Calculated minimum direct gaps of crystals that contain sulfur

The values in the table below are the minimum direct gaps of 17 crystals that contain sulfur, calculated with PBE0 using VASP. For the structures, I took the ones previously relaxed with r2SCAN. Unlike the other columns, the mean atomic mass was not calculated but simply taken from the formula.

\begin{tabular}{lrr}
\hline
crystal & mean atomic mass (u) & minimum direct gap (eV) \\
\hline
CdHgTeS (Pmm2) & 118 & 1.2 \\
GaInAu2S4 (I-42m) & 88 & 1.1 \\
ZnS (wurtzite) & 49 & 4.1 \\
GaInCu2S4 (I-42m) & 55 & 2.1 \\
SrCu2S2 (I4/mmm) & 56 & 2.9 \\
MgWS4 (P2/c) & 56 & 1.2 \\
Sc2CdS4 (I-4) & 47 & 4.6 \\
Zn7Se3S4 (R3m) & 59 & 3.2 \\
Hg4Te2SeS (P3m1) & 146 & 0.4 \\
Cd3Hg3Te4S2 (Pm) & 126 & 0.9 \\
Li2CdGeS4 (Pmn2\_1) & 41 & 4.2 \\
Zn3Cd3Te4S2 (Pm) & 92 & 1.8 \\
Be4CdS5 (R3m) & 31 & 3.6 \\
GaInTeS2 (Imm2) & 75 & 3.4 \\
CdAg2GeS4 (Pmn2\_1) & 66 & 2.5 \\
CdHg2Se2S (Imm2) & 117 & 1.0 \\
ZrHfTi2S8 (C222) & 52 & 1.2 \\
\hline
\end{tabular}

No crystal in the table has a minimum direct gap above that of Sc2CdS4, which is 4.6 eV, or below that of Hg4Te2SeS, which is 0.4 eV. The minimum direct gap tends to move opposite to the mean atomic mass, in the sense that crystals whose mean atomic mass is higher mostly have a smaller minimum direct gap. Not every pair fits, though. GaInTeS2 has a mean atomic mass of 75 u and ZrHfTi2S8 one of 52 u, so GaInTeS2 is the one with the higher mean atomic mass, and still its minimum direct gap of 3.4 eV is larger than the 1.2 eV of ZrHfTi2S8. Zn7Se3S4 is likewise out of line when set next to GaInCu2S4. It has the higher mean atomic mass of the two (59 u, against 55 u for GaInCu2S4), while its minimum direct gap of 3.2 eV is larger than the 2.1 eV found for GaInCu2S4.

Calculations like these leave open whether all of the crystals can be made, and some have so far only been described on paper.